## Crystals of space group Fm-3m compared by density, maximum zone-centre phonon frequency without LO shift, refractive index and transverse speed of sound

The table lists the density, maximum zone-centre phonon frequency without LO shift, refractive index and transverse speed of sound of 16 crystals of space group Fm-3m, all calculated with PBEsol in the unnamed plane-wave code.

```
crystal    density (g/cm³)  max. phonon at Γ, no LO shift (cm⁻¹)  long-wavelength refractive index  transverse speed of sound (km/s)
Cs2SnF6               4.33                                539.68                             1.461                              1.14
Rb2SnCl6              3.24                                300.06                             1.721                              1.46
In2SiF6               4.17                                693.51                             1.728                              0.98
Sr2SiGeO6             5.97                                810.71                             2.077                              4.88
Sr2HfGeO6             7.08                                836.30                             2.091                              3.90
Ca2TaAlO6             5.67                                910.28                             2.102                              4.39
Cs2HfI6               5.23                                151.43                             2.123                              1.07
Ba2TaAlO6             7.68                                779.53                             2.169                              3.69
Cs2ZrI6               4.85                                180.14                             2.187                              1.11
BaSrZr2O6             5.82                                823.84                             2.187                              4.07
Ba2ZrPbO6             7.38                                746.25                             2.284                              3.27
Ba2TiSiO6             6.42                                712.41                             2.366                              4.41
Ba2TiPbO6             7.45                                730.85                             2.469                              3.38
Ba2TaAsO6             7.41                                774.21                             2.487                              3.20
TiSnPb2O6             8.81                                798.24                             2.681                              2.30
LiRePb2O6             9.55                                819.69                             2.723                              2.08
```

Crystals with a higher maximum zone-centre phonon frequency without LO shift mostly have a higher transverse speed of sound as well. Compare LiRePb2O6 and Ba2TiSiO6: the maximum zone-centre phonon frequency without LO shift is 819.69 cm⁻¹ for LiRePb2O6 and 712.41 cm⁻¹ for Ba2TiSiO6, while the transverse speed of sound is 2.08 km/s and 4.41 km/s. Against the tendency, the transverse speed of sound of LiRePb2O6 is lower. Sr2SiGeO6 reaches the highest transverse speed of sound in the table (4.88 km/s), while In2SiF6 has the lowest (0.98 km/s).